Calculated values of the band gap, mean nearest-neighbour distance and ionisation energy are reported here for 14 films with (11-20) faces. All calculations used r2SCAN as implemented in the unnamed code.

| crystal | crystal structure | film | band gap (eV) | mean nearest-neighbour distance (Å) | ionisation energy (eV) |
|---|---|---|---|---|---|
| AlGa2In2Sb5(11-20) | R3m | 6.8 Å | 0.36 | 2.705 | 4.89 |
| AlInBiAs(11-20) | R3m | 15.6 Å | 0.55 | 2.568 | 4.73 |
| BaRu2O6(11-20) | P-31m | 5.3 Å | 0.44 | 1.897 | 5.16 |
| AlP(11-20) | wurtzite | 17.4 Å | 2.20 | 2.346 | 5.91 |
| Al2GaP3(11-20) | P3m1 | 7.7 Å | 1.69 | 2.330 | 5.89 |
| In5Sb2P3(11-20) | R3m | 8.7 Å | 1.30 | 2.619 | 5.12 |
| In3AsP2(11-20) | P3m1 | 10.5 Å | 1.28 | 2.553 | 5.29 |
| MgZnO2(11-20) | P3m1 | 9.8 Å | 2.60 | 1.925 | 5.84 |
| CsIBr2(11-20) | R-3m | 16.1 Å | 2.08 | 2.981 | 6.09 |
| ZnGeN2(11-20) | R3m | 9.7 Å | 0.54 | 1.844 | 5.42 |
| CaCuP(11-20) | P6_3/mmc | 4.0 Å | 1.15 | 2.402 | 3.84 |
| Pb5Te2Se2S(11-20) | R3m | 4.4 Å | 1.77 | 2.836 | 4.98 |
| ScTlS2(11-20) | P6_3/mmc | 3.7 Å | 2.95 | 2.617 | 6.03 |
| GaIn2P3(11-20) | P3m1 | 4.1 Å | 2.15 | 2.390 | 5.71 |

In terms of band gap, ScTlS2(11-20) (2.95 eV) and AlGa2In2Sb5(11-20) (0.36 eV) mark the two ends of the range. A larger band gap is, for the most part, accompanied by a higher ionisation energy. The tendency does not hold for Pb5Te2Se2S(11-20) compared with ZnGeN2(11-20). Although the band gap of Pb5Te2Se2S(11-20) is larger, 1.77 eV as opposed to 0.54 eV, its ionisation energy of 4.98 eV is lower than the 5.42 eV of ZnGeN2(11-20).